## Calculated values: band gaps of crystals that contain lithium

Below are 10 crystals that contain lithium with their band gaps. The values come from calculations with G0W0@PBEsol, run in VASP. The geometries come from an earlier relaxation with PBEsol. The mean atomic mass is not a calculated result. It follows from the formula.

```
crystal	band gap (eV)	mean atomic mass (u)
Li3P (P6_3/mmc)	1.47	12.95
KLiSe2 (P6_3/mmc)	1.77	51.00
Li9P2N (R-3m)	1.79	11.53
Li3As (Fm-3m)	1.86	23.94
LiSrH3 (cubic perovskite)	3.49	19.52
LiLaTi2O6 (P4/mmm)	3.59	33.76
NaLi7Se4 (P-43m)	4.41	32.29
KLiS (P4/nmm)	4.80	26.03
Li2BrCl (P3m1)	7.72	32.31
LiSiBO4 (I-4)	9.43	15.69
```

Of these crystals, LiSiBO4 has the largest band gap, at 9.43 eV. Li3P has the smallest band gap, at 1.47 eV. In this table, the band gap does not clearly track the mean atomic mass. For band gap, KLiSe2 and Li9P2N are close, at 1.77 eV and 1.79 eV. For mean atomic mass they are far apart, at 51.00 u and 11.53 u.